Using the unnamed code with rVV10, we computed the density of states near the Fermi level, change in volume per atom and distance to the site's neighbours of 11 point defects in crystals that contain titanium. The table summarizes the results.

| crystal | crystal structure | defect | DOS within 0.4 eV of the Fermi level (states/eV per atom) | change in volume (%) | mean distance to neighbours (Å) |
|---|---|---|---|---|---|
| TiPt2SnSe8 | P3m1 | Al-doped, cell of 48 atoms | 0.3 | -1.8 | 2.62 |
| TiWMo2Te8 | Imm2 | As-doped, cell of 24 atoms | 0.4 | -1.0 | 2.54 |
| TiMo3Te2Se6 | Imm2 | Br-doped, cell of 24 atoms | 0.4 | -0.5 | 2.63 |
| Zr2TiWTe8 | P-1 | Ta-doped, cell of 36 atoms | 0.5 | -0.3 | 2.87 |
| Zr3TiTe7Se | P3m1 | Bi-doped, cell of 36 atoms | 0.5 | -0.2 | 3.05 |
| TiSe2 | CdI2 type | Nb-doped, cell of 27 atoms | 0.4 | 0.5 | 2.62 |
| TiTe2 | CdI2 type | Al-doped, cell of 27 atoms | 0.5 | 1.0 | 2.81 |
| TiNbSe | P4/nmm | Te-doped, cell of 24 atoms | 0.7 | 2.2 | 2.86 |
| TiVSn2Se8 | Cm | As-doped, cell of 24 atoms | 0.4 | 2.4 | 2.65 |
| ZrTiSe4 | P2/m | 12.5% Bi | 0.5 | 2.9 | 3.02 |
| Ti4Te3Se3S2 | P3m1 | 25% Sb | 0.7 | 4.8 | 2.79 |

Broadly, a higher density of states near the Fermi level goes with a larger distance to the site's neighbours in this set. Despite a density of states near the Fermi level of 0.7 states/eV per atom, higher than the 0.5 states/eV per atom of Bi-doped Zr3TiTe7Se, Te-doped TiNbSe has a distance to the site's neighbours of 2.86 Å, which is smaller than the 3.05 Å of Bi-doped Zr3TiTe7Se. Here too the tendency fails, for Ti4Te3Se3S2 with 25% Sb and Ta-doped Zr2TiWTe8. Ti4Te3Se3S2 with 25% Sb has the higher density of states near the Fermi level (0.7 states/eV per atom against 0.5 states/eV per atom), and still its distance to the site's neighbours is smaller (2.79 Å against 2.87 Å for Ta-doped Zr2TiWTe8). Of all entries, Bi-doped Zr3TiTe7Se has the largest distance to the site's neighbours, at 3.05 Å, and As-doped TiWMo2Te8 the smallest, at 2.54 Å.